Listed below are 11 films with (110) faces with their work function and density of states near the Fermi level, calculated in VASP at the PBE level. The structures used here come from a prior relaxation with PBEsol.

| crystal | crystal structure | film | work function (eV) | DOS within 0.2 eV of the Fermi level (states/eV per atom) |
|---|---|---|---|---|
| Zr2Al3Ir5(110) | – | 11 Å, Zr at the surface | 3.812 | 0.49 |
| ZrTiN2(110) | P4/mmm | 11.0 Å | 2.384 | 0.41 |
| HfTiCuRu(110) | P4mm | 8.8 Å | 4.147 | 0.90 |
| Li3Au(110) | Fm-3m | 8.8 Å | 3.159 | 0.39 |
| CuSn4(110) | Ccce | 11.1 Å | 4.122 | 0.46 |
| ScNbGa2(110) | P4/mmm | 8.2 Å | 3.766 | 0.77 |
| TiN(110) | rock salt | 8.9 Å | 3.037 | 0.40 |
| WMoSi4(110) | – | 9 Å, Mo at the surface | 4.235 | 0.47 |
| Al2CoRu(110) | P4/mmm | 8.2 Å | 4.765 | 0.93 |
| ZrTiSi4(110) | F222 | 8.5 Å | 3.968 | 0.61 |
| WSiGe(110) | I4mm | 13.8 Å | 4.327 | 0.55 |

Ordering the crystals by density of states near the Fermi level shows that the work function is generally larger where the density of states near the Fermi level is higher. ScNbGa2(110) and WMoSi4(110) depart from this tendency. The density of states near the Fermi level of ScNbGa2(110) is higher (0.77 states/eV per atom against 0.47 states/eV per atom), but its work function is smaller (3.766 eV against 4.235 eV).

Zr2Al3Ir5(110) and CuSn4(110) form another exception. Of the two, Zr2Al3Ir5(110) has the higher density of states near the Fermi level, 0.49 states/eV per atom against 0.46 states/eV per atom, but its work function of 3.812 eV is smaller than the 4.122 eV of CuSn4(110). The density of states near the Fermi level is highest for Al2CoRu(110), at 0.93 states/eV per atom, and lowest for Li3Au(110), at 0.39 states/eV per atom.